Here we compare 19 crystals of two elements by their elastic constant C44, elastic constant C12, Poisson's ratio and mean nearest-neighbour distance. Every value comes from a PET-OMAD-S calculation in UPET.

```
crystal,structure,C44 (GPa),C12 (GPa),Poisson's ratio,mean nearest-neighbour distance (Å)
SnPb,rock salt,5.39,16.2,0.355,3.115
PdSe,rock salt,5.65,56.0,0.401,2.596
BiSe3,P4/mmm,7.75,35.9,0.380,2.721
Ag3As,P6_3/mmc,9.47,97.9,0.434,2.635
AgTe3,Im-3m,11.44,28.7,0.343,3.014
Ca2Pb,antifluorite,12.30,16.3,0.283,3.259
LaAg2,cubic Laves,14.16,60.7,0.404,3.031
Li13Ge5,P-3m1,20.56,15.4,0.198,2.585
LiGa,Fd-3m,42.51,36.9,0.259,2.665
Al2Au,antifluorite,48.33,85.8,0.340,2.600
TaMo2,I4/mmm,72.00,158.6,0.341,2.725
Si9C,I-4,79.48,63.7,0.242,2.130
TaNi2,I4/mmm,87.75,230.9,0.350,2.569
Ta2C,CdI2 type,91.03,117.2,0.296,2.179
CoSi2,fluorite,102.37,152.5,0.312,2.301
ZnNi,P4/mmm,110.78,95.5,0.299,2.485
TaSi2,P6_422,119.78,71.1,0.213,2.565
BeO,P4_2/mnm,120.82,148.8,0.257,1.618
MoSi2,P6_222,127.03,81.4,0.229,2.551
```

The table shows an opposing tendency: a higher elastic constant C44 usually goes with a smaller mean nearest-neighbour distance. With an elastic constant C44 of 14.16 GPa, LaAg2 outranks PdSe at 5.65 GPa. Its mean nearest-neighbour distance, however, comes out larger: 3.031 Å for LaAg2 against 2.596 Å for PdSe.

TaSi2 and BeO have nearly the same elastic constant C44, 119.78 GPa and 120.82 GPa, but clearly different mean nearest-neighbour distances, 2.565 Å and 1.618 Å. The largest mean nearest-neighbour distance belongs to Ca2Pb (3.259 Å) and the smallest to BeO (1.618 Å).